Density, Fermi velocity and mean nearest-neighbour distance of crystals that contain mercury

The density, Fermi velocity and mean nearest-neighbour distance below were calculated for 6 crystals that contain mercury with PBEsol, using VASP 6.6.1. The mean atomic mass is not a calculated result but follows from the formula.

| crystal | density (g/cm³) | mean atomic mass (u) | mean Fermi velocity (×10⁵ m/s) | mean nearest-neighbour distance (Å) |
|---|---|---|---|---|
| Hg2F (CdI2 type) | 12.718 | 140.1 | 10.079 | 2.602 |
| ZnHgP (half-Heusler) | 8.225 | 99.0 | 7.036 | 2.690 |
| Hg2SeS (R-3m) | 9.827 | 128.1 | 6.096 | 2.769 |
| NaSrHg2 (Heusler) | 7.723 | 127.9 | 5.501 | 3.294 |
| LaGaHg (P-6m2) | 9.334 | 136.4 | 4.121 | 2.907 |
| NiHgO2 (R-3m) | 9.859 | 72.8 | 3.076 | 2.137 |

- Where the mean nearest-neighbour distance is larger, the density is usually lower.
- One exception is Hg2F compared with NiHgO2: a larger mean nearest-neighbour distance (2.602 Å against 2.137 Å), but a higher density (12.718 g/cm³ against 9.859 g/cm³).
- At 3.294 Å, the mean nearest-neighbour distance of NaSrHg2 is the largest in the table. At 2.137 Å, that of NiHgO2 is the smallest.